# Volume per atom and elastic constant C33 across crystals that contain zinc

Below are 8 crystals that contain zinc. For each, volume per atom and elastic constant C33 were computed with PET-OMat-S in UPET.

| crystal | structure | volume per atom (Å³) | C33 (GPa) |
|---|---|---|---|
| ZnAl3Pt12 | P4/mmm | 15.1 | 267.9 |
| ZnCoO2 | P3m1 | 12.4 | 197.2 |
| V3Zn3Ga2N2 | P-4m2 | 14.1 | 80.2 |
| Zn3CdSe4 | P-4m2 | 25.1 | 74.1 |
| Zn2AuRe | P4/mmm | 15.3 | 187.0 |
| Zn5AlAgSn | R3m | 18.2 | 80.2 |
| BaZn2Ga2 | P4/nmm | 22.9 | 69.3 |
| ZnPdO2 | R-3m | 12.0 | 469.6 |

Where the elastic constant C33 is higher, the volume per atom is mostly smaller. One exception is Zn2AuRe. Its elastic constant C33 is higher than that of V3Zn3Ga2N2, 187.0 GPa against 80.2 GPa. Yet its volume per atom is larger, 15.3 Å³ against 14.1 Å³. No crystal in the table exceeds Zn3CdSe4 in volume per atom, at 25.1 Å³. None falls below ZnPdO2, at 12.0 Å³.